## Density and lattice parameter a of crystals with the cubic perovskite structure

Here we list 8 crystals with the cubic perovskite structure together with their density and lattice parameter a. The values are results of LDA calculations that we run in VASP. The mean atomic mass needs no calculation, since the formula fixes it.

| crystal | mean atomic mass (u) | density (g/cm³) | a (Å) |
|---|---|---|---|
| NaTiSe3 | 61.55 | 4.37 | 4.890 |
| BaTlO3 | 77.94 | 8.51 | 4.236 |
| KZrO3 | 35.66 | 4.19 | 4.135 |
| BaMoO3 | 56.26 | 7.33 | 3.993 |
| BaTiO3 | 46.64 | 6.29 | 3.950 |
| LaGaO3 | 51.33 | 7.58 | 3.832 |
| NaMgF3 | 20.86 | 3.13 | 3.811 |
| NaGeO3 | 28.72 | 4.74 | 3.691 |

Of all crystals in the table, NaTiSe3 has the largest lattice parameter a (4.890 Å) and NaGeO3 the smallest (3.691 Å). Crystals with a larger lattice parameter a mostly have a higher mean atomic mass as well. The tendency does not hold for KZrO3 and LaGaO3. With 4.135 Å against 3.832 Å, KZrO3 has the larger lattice parameter a, yet its mean atomic mass (35.66 u) is lower than that of LaGaO3 (51.33 u). LaGaO3 and NaMgF3 show that a similar lattice parameter a (3.832 Å and 3.811 Å) can go with clearly different mean atomic masses (51.33 u and 20.86 u).